# Defect formation energy, maximum shift of a host atom and outward shift of the neighbours of point defects in crystals that contain zinc

Here are calculated defect formation energy, maximum shift of a host atom and outward shift of the neighbours for 9 point defects in crystals that contain zinc. The calculations were done with SevenNet-0 in SevenNet.

```
crystal   crystal structure                                               defect  defect formation energy (eV)  max. shift of a host atom (Å)  mean outward shift of neighbours (Å)
ZnSiO3                  R32            O vacancy (2-fold site), cell of 39 atoms                          5.19                            0.3                                  0.31
ZnS             zinc blende                          S vacancy, cell of 31 atoms                          3.64                            0.3                                  0.27
ZnHgS2                  R3m                  Hg-on-Zn antisite, cell of 28 atoms                          1.25                            0.2                                  0.19
Mg2Zn3S5                R3m    Mg-on-Zn antisite (site 3 of 3), cell of 30 atoms                         −1.19                            0.1                                  0.06
Mg7Zn                 P-6m2                  Mg-on-Zn antisite, cell of 48 atoms                          0.02                            0.1                                  0.06
ZnCdO2                   Cm            O vacancy (site 4 of 6), cell of 35 atoms                          3.15                            0.4                                  0.02
Mg2ZnO3              P2_1/m  O vacancy (next to 5 Mg and 1 Zn), cell of 23 atoms                          6.41                            0.6                                 −0.02
ZnTe               wurtzite                  Zn-on-Te antisite, cell of 36 atoms                          3.03                            0.0                                 −0.03
Zn2SeS                P-4m2                   S-on-Se antisite, cell of 32 atoms                         −0.19                            0.1                                 −0.08
```

Sorting by maximum shift of a host atom puts the crystals roughly, but not exactly, in order of rising defect formation energy. The Mg-on-Zn antisite in Mg2Zn3S5 does not fit the trend. Compared with the Zn-on-Te antisite in ZnTe, its maximum shift of a host atom is larger (0.1 Å against 0.0 Å), while its defect formation energy is lower (−1.19 eV against 3.03 eV). Of all entries, the O vacancy in Mg2ZnO3 has the highest defect formation energy, at 6.41 eV, and the Mg-on-Zn antisite in Mg2Zn3S5 has the lowest, at −1.19 eV. For the defects, I used the neutral state and the pure elements as the source and sink of atoms.